## Table of volume per atom, density and band gap for crystals of space group I4/mmm that contain oxygen

The following table summarises volume per atom, density and band gap for 15 crystals of space group I4/mmm that contain oxygen. The values were computed in CP2K at the PBEsol level. Band gaps from PBEsol usually fall below the measured values.

| crystal | volume per atom (Å³) | density (g/cm³) | band gap (eV) |
|---|---|---|---|
| Hf3Nb2O10 | 10.343 | 9.433 | 0.00 |
| NbVGa2Pb4O12 | 12.292 | 8.809 | 0.25 |
| Ba2GeO4 | 15.254 | 6.396 | 2.04 |
| Ba2SnO4 | 16.976 | 6.391 | 2.23 |
| Ba2SiO4 | 14.206 | 6.124 | 3.11 |
| Ba2ScGaO4F2 | 13.726 | 5.944 | 3.13 |
| Sr2RuO4 | 13.584 | 5.943 | 0.00 |
| Sr4Bi2O | 31.847 | 5.843 | 0.74 |
| Sr2MoO4 | 14.054 | 5.658 | 0.00 |
| Ge5Se4O | 20.685 | 5.580 | 0.00 |
| Sr2CrO4 | 12.843 | 5.379 | 0.00 |
| Y2MgO4 | 11.928 | 5.293 | 3.06 |
| Sr5Se4O | 28.234 | 4.529 | 1.81 |
| Ca2GeO4 | 11.918 | 4.315 | 2.79 |
| V2O5 | 15.343 | 2.812 | 0.00 |

Steps down the group do not change the band gap monotonically, as the series Ba2SiO4 3.11 eV, Ba2GeO4 2.04 eV, Ba2SnO4 2.23 eV shows. For the crystals listed, the density shows no clear dependence on the band gap. Among the 4 crystals that contain barium, the band gap averages 2.63 eV, against 0.79 eV among the others.